For 11 crystals of space group R-3, the table lists the Poisson's ratio, mean nearest-neighbour distance and minimum optical phonon frequency as computed with SevenNet-0. I ran all calculations in SevenNet.

```
crystal,Poisson's ratio,mean nearest-neighbour distance (Å),min. optical phonon at Γ (cm⁻¹)
NaPF6,0.2678,1.725,61.00
Na2NbSbO6,0.2728,2.079,68.13
InFeO3,0.3385,2.038,124.79
La3LuO6,0.3428,2.286,65.78
Ir3RuO8,0.3444,2.013,103.34
Ta3RuO8,0.3634,2.031,-74.25
CdSnO3,0.3650,2.116,97.49
La2ScAlO6,0.3679,2.046,35.91
AlInS3,0.3933,2.445,44.21
La3Au4,0.3957,3.067,34.76
Zr3Au4,0.4391,2.806,12.32
```

I observe a tendency for the mean nearest-neighbour distance to increase along with the Poisson's ratio, with some exceptions. Compare Ir3RuO8 and Na2NbSbO6. The Poisson's ratio of Ir3RuO8 is higher (0.3444 against 0.2728), but its mean nearest-neighbour distance is smaller (2.013 Å against 2.079 Å), contrary to the tendency. At the upper end of the Poisson's ratio values lies Zr3Au4 with 0.4391. At the lower end lies NaPF6 with 0.2678. I report imaginary phonon frequencies in this table as negative numbers. Any such value means that the structure is not stable in the given form.